# Results for crystals of space group Pm that contain nitrogen: Young's modulus, transverse speed of sound and volume per atom

This table gives calculated values of the Young's modulus, transverse speed of sound and volume per atom for 16 crystals of space group Pm that contain nitrogen. All calculations were carried out with MACE-MPA-0 in MACE 0.3.16.

```
crystal      Young's modulus (GPa)  transverse speed of sound (km/s)  volume per atom (Å³)
YSc4InN6                     310.5                               4.9                12.276
YScAlN3                      219.8                               4.3                11.821
YSc4In3N8                    266.8                               4.2                12.435
YScInN3                      240.8                               4.0                13.101
Si2SnN4                      172.2                               3.9                12.423
Al3GaP2N2                    126.0                               3.8                15.208
Si4GePbN8                    175.7                               3.7                12.005
Zr3Nb2Cr3N8                  250.5                               3.6                10.534
ZrNb3C2N2                    238.2                               3.4                11.691
HfSi3Ge2N8                   154.2                               3.4                12.163
Al2InP2N                      99.5                               3.2                18.384
Si2GeSn3N8                   129.5                               3.1                13.826
Ta3Nb3C4N2                   210.6                               2.7                12.023
Sc2GaAsN4                     83.7                               2.7                13.583
AlIn2P2N                      82.7                               2.6                19.987
GeSn2N4                       98.7                               2.5                15.608
```

The largest volume per atom here is that of AlIn2P2N, 19.987 Å³, and the smallest is found for Zr3Nb2Cr3N8, 10.534 Å³. The volume per atom and the Young's modulus broadly move in opposite directions. A crystal with a larger volume per atom will usually have a lower Young's modulus, though not always. Compare YSc4In3N8 with Si4GePbN8: YSc4In3N8 has the larger volume per atom (12.435 Å³ against 12.005 Å³) but the higher Young's modulus (266.8 GPa against 175.7 GPa). With a volume per atom of 12.276 Å³, YSc4InN6 is very close to Si2SnN4 (12.423 Å³), but the Young's modulus differs markedly between the two (310.5 GPa against 172.2 GPa).